This table gives the band gap and volume per atom of 8 crystals of two elements as calculated with PBEsol in SIESTA 5.4.2. The mean atomic mass is given for reference and is obtained from the formula alone.

\begin{tabular}{lrrr}
\hline
crystal & mean atomic mass (u) & band gap (eV) & volume per atom (Å³) \\
\hline
CdF2 (fluorite) & 50.1 & 3.0 & 13.0 \\
MoSi2 (P6\_222) & 50.7 & 0.3 & 13.3 \\
GaSb (zinc blende) & 95.7 & 0.1 & 28.6 \\
MgTe (zinc blende) & 76.0 & 2.3 & 33.8 \\
RbBr (rock salt) & 82.7 & 4.3 & 40.2 \\
CdAs2 (I4\_122) & 87.4 & 0.3 & 25.4 \\
SiC (P6\_3mc) & 20.0 & 1.9 & 10.5 \\
MnS (wurtzite) & 43.5 & 0.0 & 21.5 \\
\hline
\end{tabular}

In most pairs of crystals, the one with the higher mean atomic mass also has the larger volume per atom. The mean atomic mass of GaSb is higher than that of RbBr, 95.7 u compared with 82.7 u, and still its volume per atom is smaller: 28.6 Å³ for GaSb, 40.2 Å³ for RbBr.